Here we collect minimum direct gap, effective electron mass and effective hole mass of 17 crystals that contain antimony, each value calculated with PBE using GPAW. These calculations do not show whether all of these crystals can be made, and some exist only on paper.

| crystal | minimum direct gap (eV) | electron mass (mₑ) | hole mass (mₑ) |
|---|---|---|---|
| TaSbO5 (Cmmm) | 0.20 | 0.23 | 2.36 |
| Al2Ga4Sb3P3 (P-4m2) | 0.30 | 0.05 | 0.10 |
| AlGa2SbAs2 (Cm) | 0.35 | 0.03 | 0.07 |
| Al2GaSb2As (Pm) | 0.44 | 0.05 | 0.26 |
| Al2Ga2SbAs3 (P-4m2) | 0.56 | 0.05 | 0.11 |
| Al2InSb3 (I-4m2) | 0.61 | 0.04 | 0.10 |
| LiSbTe2 (R-3m) | 0.73 | 0.14 | 0.63 |
| GaBSbP (P3m1) | 0.78 | 0.42 | 0.22 |
| AlBSbAs (P3m1) | 0.82 | 0.26 | 0.23 |
| Al4GaSb5 (Cm) | 0.90 | 0.06 | 0.13 |
| AlSb (wurtzite) | 0.96 | 0.15 | 0.20 |
| Al4SbAs3 (Cm) | 0.97 | 0.11 | 0.22 |
| Al4SbAs3 (I-42m) | 1.12 | 0.15 | 0.20 |
| Tl3SbS3 (R3m) | 1.57 | 0.37 | 0.49 |
| AlB6Sb7 (R3) | 1.74 | 0.35 | 0.20 |
| Cs3BiSbBr9 (P3m1) | 2.31 | 0.44 | 1.44 |
| PbSbPO6 (P312) | 2.86 | 0.39 | 0.68 |

The table shows the effective electron mass mostly following the minimum direct gap: larger minimum direct gap, larger effective electron mass. Compare Al2InSb3 with TaSbO5: the minimum direct gap of Al2InSb3 is larger (0.61 eV against 0.20 eV), and still its effective electron mass is smaller, at 0.04 mₑ against 0.23 mₑ. The minimum direct gap spans from 0.20 eV for TaSbO5 to 2.86 eV for PbSbPO6. We split the table: 6 crystals contain gallium and average 0.56 eV for the minimum direct gap, the remaining ones 1.26 eV.